## Table of crystals that contain magnesium with their computed volume per atom, formation energy and band gap on the k-point mesh

What you see in the table are the volume per atom, formation energy and band gap on the k-point mesh of 8 crystals that contain magnesium, calculated with PBE+U using VASP 6.6.1. Gaps under 0.1 eV are given as zero. The mean atomic mass is just the formula's atomic masses averaged, so it is not an output of the calculations.

| crystal | structure | volume per atom (Å³) | formation energy (eV/atom) | gap on the k-point mesh (eV) | mean atomic mass (u) |
|---|---|---|---|---|---|
| GdMgGe2 | I4_1/amd | 21.8 | -0.463 | 0.00 | 82 |
| Gd3Mg2Ni6 | Im-3m | 17.2 | -0.304 | 0.00 | 79 |
| Gd6Mg17Sn6C | Fm-3m | 23.8 | -0.226 | 0.00 | 69 |
| Cs4EuMg3F12 | R-3m | 18.5 | -3.559 | 2.49 | 49 |
| Mg2CrBiO6 | Cmcm | 13.7 | -2.284 | 0.68 | 41 |
| MgMnZn8O10 | P3m1 | 12.6 | -1.917 | 0.00 | 38 |
| Sr2MgMn2F10 | C2/m | 13.9 | -3.583 | 3.75 | 33 |
| Sr2Mg2MnF10 | C2/m | 13.3 | -3.774 | 4.48 | 31 |

The formation energy and the band gap on the k-point mesh mostly pull in opposite directions here. Where the formation energy is higher, the band gap on the k-point mesh is usually smaller.